Using SIESTA with RPBE, the bulk modulus and formation energy were calculated for 8 crystals that contain tellurium, and the table below gives the values.

```json
[
  {"crystal": "Hg4Te3Se", "structure": "P-43m", "bulk modulus (GPa)": 40.8, "formation energy (eV/atom)": -0.34},
  {"crystal": "Hg4TeSe3", "structure": "P-43m", "bulk modulus (GPa)": 42.0, "formation energy (eV/atom)": -0.39},
  {"crystal": "Hg4TeS3", "structure": "P-4m2", "bulk modulus (GPa)": 54.6, "formation energy (eV/atom)": -0.40},
  {"crystal": "CdHgTeSe", "structure": "R3m", "bulk modulus (GPa)": 36.3, "formation energy (eV/atom)": -0.42},
  {"crystal": "ZnHgTeSe", "structure": "R3m", "bulk modulus (GPa)": 37.7, "formation energy (eV/atom)": -0.43},
  {"crystal": "ZnCd2Te2S", "structure": "P3m1", "bulk modulus (GPa)": 36.4, "formation energy (eV/atom)": -0.44},
  {"crystal": "MgHgTeSe", "structure": "R3m", "bulk modulus (GPa)": 35.7, "formation energy (eV/atom)": -0.66},
  {"crystal": "Cs6TeSF2", "structure": "Fm-3m", "bulk modulus (GPa)": 15.3, "formation energy (eV/atom)": -1.83}
]
```

On the whole, a higher bulk modulus goes with a higher formation energy in this table. For Hg4TeS3 and Hg4Te3Se the tendency does not hold. With 54.6 GPa, the bulk modulus of Hg4TeS3 is higher than the 40.8 GPa of Hg4Te3Se, yet its formation energy, -0.40 eV/atom, is lower than -0.34 eV/atom. With 54.6 GPa, Hg4TeS3 shows the highest bulk modulus of the set, whereas Cs6TeSF2, at 15.3 GPa, shows the lowest bulk modulus.

Whether all of these crystals can actually be made is not shown by calculations of this kind, and some of them exist only on paper.